# Results for crystals of space group P3m1 that contain nitrogen: net spin moments per atom

This table collects 10 crystals of space group P3m1 that contain nitrogen. Their net spin moments per atom were calculated with VASP 6.6.1 at the PBE level. Unlike the other columns, the mean atomic mass is worked out from the formula alone.

| crystal | net moment per atom (μB) | mean atomic mass (u) |
|---|---|---|
| TiVCN | 0.21 | 31.21 |
| TiMoN2 | 0.05 | 42.96 |
| Cr3Mo3CN5 | 0.59 | 43.82 |
| ZrCrMo4N6 | 0.11 | 50.92 |
| EuSiN2 | 1.73 | 52.01 |
| Zr2NbMo3N6 | 0.05 | 53.94 |
| EuGeN2 | 1.67 | 63.15 |
| Zr2Hf2NbVN6 | 0.03 | 63.94 |
| TaCrN2 | 0.34 | 65.24 |
| EuSnN2 | 1.65 | 74.67 |

At the upper end of the net spin moment per atom range is EuSiN2, with 1.73 μB. At the lower end is Zr2Hf2NbVN6, with 0.03 μB. For these crystals, net spin moment per atom and mean atomic mass vary largely independently of each other.